Calculations with HSE06@PBE in GPAW 26.7.0 gave the band gaps shown here. The table contains 9 crystals of space group C2/m. The crystal structures had been relaxed with PBEsol before these calculations. The mean atomic mass is not a result of the calculations. It follows from the formula.

\begin{tabular}{lrr}
\hline
crystal & band gap (eV) & mean atomic mass (u) \\
\hline
LiTaO3 & 6.044 & 47 \\
TaAlO4 & 6.024 & 45 \\
LuY5Ta2O14 & 5.295 & 55 \\
KY2AgO4 & 3.626 & 49 \\
CaC2 & 3.500 & 21 \\
TaPb2BiO6 & 2.665 & 90 \\
HfWN2O2 & 2.377 & 70 \\
SiSn & 0.912 & 73 \\
SiGe2 & 0.885 & 58 \\
\hline
\end{tabular}

Crystals with a higher mean atomic mass mostly have a smaller band gap. This is a tendency, and exceptions occur. Against the trend, the band gap of TaPb2BiO6 is larger than that of SiGe2, at 2.665 eV against 0.885 eV. This holds although the mean atomic mass of TaPb2BiO6 is higher, at 90 u against 58 u. The mean band gap is 5.007 eV for the 4 crystals that contain tantalum. It is 2.260 eV for the remaining crystals. The largest value of the band gap is 6.044 eV, for LiTaO3. The smallest is 0.885 eV, for SiGe2.